Calculated elastic constant C33, lattice parameter c, shear modulus and elastic constant C44 for crystals of space group P6_3mc that contain selenium

For 6 crystals of space group P6_3mc that contain selenium, the elastic constant C33, lattice parameter c, shear modulus and elastic constant C44 given below were obtained from LDA calculations performed in CP2K.

```
crystal  C33 (GPa)  c (Å)  shear modulus (GPa)  C44 (GPa)
MoTeSe        55.0  13.30                 36.3         21
SnSe2         33.3  11.74                 22.1         13
ZnHgSe2      110.9  13.59                 20.4         19
GaInSeS       40.3  15.92                 18.7         10
Al2TeSe       33.3  16.65                 16.9          8
In2TeSe       35.7  17.00                 13.4          8
```

In most cases, the elastic constant C44 is higher where the elastic constant C33 is higher. In2TeSe and SnSe2 depart from this tendency. In2TeSe has the higher elastic constant C33 (35.7 GPa against 33.3 GPa), yet its elastic constant C44 (8 GPa) is lower than that of SnSe2 (13 GPa).